Calculated band gap and mean nearest-neighbour distance of crystals of space group Fm-3m

The table lists the calculated band gap and mean nearest-neighbour distance of 8 crystals of space group Fm-3m, obtained with LAK in VASP. Mean atomic masses are taken from the formulas, not from the calculations.

| crystal | band gap (eV) | mean atomic mass (u) | mean nearest-neighbour distance (Å) |
|---|---|---|---|
| Ba2HfTiO6 | 2.928 | 59.7 | 2.20 |
| AlW3 | 0.000 | 144.6 | 2.74 |
| Cs3Sb | 1.161 | 130.1 | 4.03 |
| CuW3 | 0.000 | 153.8 | 2.71 |
| Ni3Sn | 0.000 | 73.7 | 2.58 |
| ScTaSn2O6 | 2.451 | 55.9 | 2.19 |
| Ba2TaGaO6 | 4.551 | 62.1 | 2.19 |
| Cs3Bi | 0.418 | 151.9 | 4.12 |

For CuW3 and Cs3Bi, the mean atomic mass is almost the same (153.8 u, 151.9 u), while the mean nearest-neighbour distance differs clearly (2.71 Å, 4.12 Å). In general, the mean nearest-neighbour distance is larger for crystals whose mean atomic mass is higher. One exception is CuW3, whose mean atomic mass (153.8 u) is higher than that of Cs3Sb (130.1 u) while its mean nearest-neighbour distance (2.71 Å) is smaller than that of Cs3Sb (4.03 Å).